Below are the band gap, lattice parameter a and density for 10 crystals with the spinel structure, calculated with PBEsol as implemented in CP2K. The mean atomic mass in the table is not a calculated result but follows directly from the formula.

```
crystal   band gap (eV)  mean atomic mass (u)  a (Å)  density (g/cm³)
CaY2Se4            2.04                  76.3  11.92              4.2
CaTi2S4            0.00                  37.7  10.62              2.9
CuRh2Se4           0.00                  83.6  10.31              7.1
ZnIn2O4            1.07                  51.3   8.98              6.6
Mg2SnO4            1.91                  33.0   8.68              4.7
Mg2TiO4            4.44                  22.9   8.45              3.5
Mg2GeO4            2.96                  26.5   8.36              4.2
Mg2SiO4            4.68                  20.1   8.15              3.5
Ge2SiN4            1.51                  32.8   8.15              5.6
ZnAl2O4            3.79                  26.2   8.13              4.5
```

The mean atomic mass and the band gap broadly run against each other here: where the first is higher, the second is usually smaller. The trend breaks for CaY2Se4 relative to CaTi2S4, where a higher mean atomic mass (76.3 u rather than 37.7 u) comes with a band gap that is larger, namely 2.04 eV rather than 0.00 eV. The band gap decreases monotonically through Mg2SiO4 4.68 eV, Mg2GeO4 2.96 eV, Mg2SnO4 1.91 eV, which differ only by one element moving down its group.